## Films that contain indium and their electron affinity and band gap

Set out below are the electron affinity and band gap of 10 films that contain indium. Every value was calculated with GPAW 26.7.0, using HSE06@PBE. Structural relaxation had been carried out in advance with PBE.

\begin{tabular}{lrrrr}
\hline
crystal & crystal structure & film & electron affinity (eV) & band gap (eV) \\
\hline
AlGa2In3N6(10-10) & P31m & 15.2 Å & 4.41 & 1.62 \\
NbInO4(001) & P2/c & 5.2 Å & 3.80 & 4.41 \\
AlInAs2(11-20) & R3m & 6.3 Å & 4.48 & 1.02 \\
GaInAsP(010) & Pmc2\_1 & 14.3 Å & 3.89 & 1.30 \\
Ga3InP4(11-20) & P3m1 & 4.0 Å & 3.53 & 2.68 \\
Li5Zn7In2P7(110) & – & 14 Å, In at the surface & 2.86 & 1.38 \\
InHO2(110) & Pmn2\_1 & 13.6 Å & 4.98 & 2.82 \\
AlInAsP(11-20) & R3m & 4.1 Å & 3.36 & 2.63 \\
InAlSb2(11-20) & R3m & 6.8 Å & 4.39 & 0.64 \\
GaIn2P3(100) & I-4m2 & 6.1 Å & 4.43 & 1.18 \\
\hline
\end{tabular}

One looks in vain here for a systematic link between the band gap and the electron affinity.